Density and volume per atom of crystals of space group I-42m that contain nitrogen

Here are 10 crystals of space group I-42m that contain nitrogen. We calculated their density and volume per atom with PET-OMAD-S, using UPET 0.3.1. The mean atomic mass is here for reference. It's fixed by the formula, not computed.

```
crystal       density (g/cm³)  volume per atom (Å³)  mean atomic mass (u)
Al4As3N                  3.81                  18.9                  43.3
GaAl3N4                  4.01                  10.7                  25.8
MgGa2SiN4                4.68                  11.0                  31.0
Al4Ga4Sb6PN              4.87                  24.8                  72.6
Ga4AsPN2                 5.40                  15.9                  51.6
Ga3AlN4                  5.44                  11.2                  36.5
Ga4SbPN2                 5.64                  16.9                  57.5
In4AsPN2                 5.98                  20.6                  74.1
AlGaIn2N4                6.08                  13.1                  47.8
CsRbHf2Cu2N4             6.82                  18.5                  75.8
```

Put the volume per atom next to the mean atomic mass. Mostly, when one goes up, so does the other. But look at Al4As3N and Ga4AsPN2. Al4As3N has the larger volume per atom, 18.9 Å³ against 15.9 Å³. Yet its mean atomic mass is lower: 43.3 u against 51.6 u. Another exception is Al4Ga4Sb6PN and CsRbHf2Cu2N4. Of the two, Al4Ga4Sb6PN has the larger volume per atom, 24.8 Å³ to 18.5 Å³. Yet the mean atomic mass of Al4Ga4Sb6PN is lower, 72.6 u to 75.8 u. Average the volume per atom over the 4 crystals that contain phosphorus. You get 19.6 Å³. Over the rest, 13.9 Å³.